Below are maximum shift of a host atom and defect formation energy for 14 point defects in crystals that contain sodium. The values were computed with PET-OMat-S, using UPET.

```
crystal	crystal structure	defect	max. shift of a host atom (Å)	defect formation energy (eV)
Na3In2Ag	Fd-3m	In-on-Na antisite, cell of 24 atoms	0.082	0.153
NaPt3B	P6/mmm	H interstitial, cell of 31 atoms	0.092	0.028
NaLiTa2O6	R3	Li-on-Na antisite, cell of 40 atoms	0.128	-0.230
NaCrSe2	R-3m	Cr vacancy, cell of 27 atoms	0.175	2.895
KNaMg2As2	P4mm	Mg vacancy, cell of 23 atoms	0.236	2.789
NaCrN2	I-42d	Na vacancy, cell of 31 atoms	0.296	1.394
NaGaSe2	I4/mcm	Na-on-Ga antisite, cell of 32 atoms	0.349	1.619
NaYS2	R-3m	Cu interstitial, cell of 29 atoms	0.372	1.738
Na2Zn2SbAs	P4mm	Na interstitial, cell of 25 atoms	0.463	0.914
Na6TlBi	R-3m	Na vacancy (next to 1 Bi, 10 Na and 3 Tl), cell of 31 atoms	1.110	0.313
NaBi	P4/mmm	Bi interstitial, cell of 33 atoms	1.114	1.746
NaTi2O4	spinel	N interstitial, cell of 29 atoms	1.129	2.536
Na6S5O	P31m	S vacancy (site 2 of 3), cell of 35 atoms	1.563	0.553
NaMnP	P4/nmm	Li interstitial, cell of 25 atoms	1.605	1.030
```

Of the crystals listed, the Cr vacancy in NaCrSe2 has the highest defect formation energy and the Li-on-Na antisite in NaLiTa2O6 the lowest. For these crystals, maximum shift of a host atom and defect formation energy are not related in any evident way. For the Na vacancy in Na6TlBi and the N interstitial in NaTi2O4, maximum shift of a host atom is almost the same (1.110 Å, 1.129 Å), while defect formation energy is clearly not (0.313 eV, 2.536 eV). Charge state: neutral. Reference for atoms added or removed: the pure elements.